For 13 tantalum vacancies in crystals that contain nitrogen, the defect formation energy and maximum shift of a host atom were calculated with r2SCAN using VASP 6.6.1 and are given below.

```
crystal    crystal structure                                              defect  defect formation energy (eV)  max. shift of a host atom (Å)
TaW2N3                   R32                        Ta vacancy, cell of 23 atoms                        -0.516                          0.069
Ta2WMoN4                P3m1          Ta vacancy (site 2 of 2), cell of 31 atoms                         0.666                          0.110
TaNb2N3                P-6m2                        Ta vacancy, cell of 23 atoms                         3.981                          0.115
TaMoN2                 P-3m1                        Ta vacancy, cell of 35 atoms                         1.289                          0.125
TaNb3N4                 Pmm2                        Ta vacancy, cell of 31 atoms                         2.078                          0.130
TiTaCN                P4/mmm                        Ta vacancy, cell of 31 atoms                         2.261                          0.130
TaNb2CN2                P3m1                        Ta vacancy, cell of 23 atoms                         4.085                          0.135
Ta2Nb2CN3               P3m1  Ta vacancy (next to 3 C and 3 N), cell of 31 atoms                         3.961                          0.140
Ta4NbN5                P-6m2          Ta vacancy (site 2 of 2), cell of 39 atoms                         3.844                          0.155
TaN                  WC type                        Ta vacancy, cell of 35 atoms                         3.737                          0.156
TaNbN2                 P-3m1                        Ta vacancy, cell of 35 atoms                         2.457                          0.170
NaTaN2                  R-3m                        Ta vacancy, cell of 27 atoms                        11.817                          0.201
Ta3CN2                  Pmm2          Ta vacancy (site 1 of 4), cell of 23 atoms                         5.722                          0.270
```

Crystals with a higher defect formation energy tend to have a larger maximum shift of a host atom as well. The Ta vacancy in TaNb2N3 departs from this trend: its defect formation energy of 3.981 eV exceeds the 2.457 eV of the Ta vacancy in TaNbN2, yet its maximum shift of a host atom of 0.115 Å is smaller than the 0.170 Å of the Ta vacancy in TaNbN2.

Another counterexample involves the Ta vacancy in TaNb2CN2 and the Ta vacancy in TaN. Although the Ta vacancy in TaNb2CN2 has the higher defect formation energy of the two (4.085 eV against 3.737 eV), its maximum shift of a host atom of 0.135 Å is smaller than the value of 0.156 Å for the Ta vacancy in TaN. At the extremes of defect formation energy lie the Ta vacancy in NaTaN2, with 11.817 eV, and the Ta vacancy in TaW2N3, with -0.516 eV. The defects considered carry no charge. Their energies are given for atoms exchanged with the pure elements.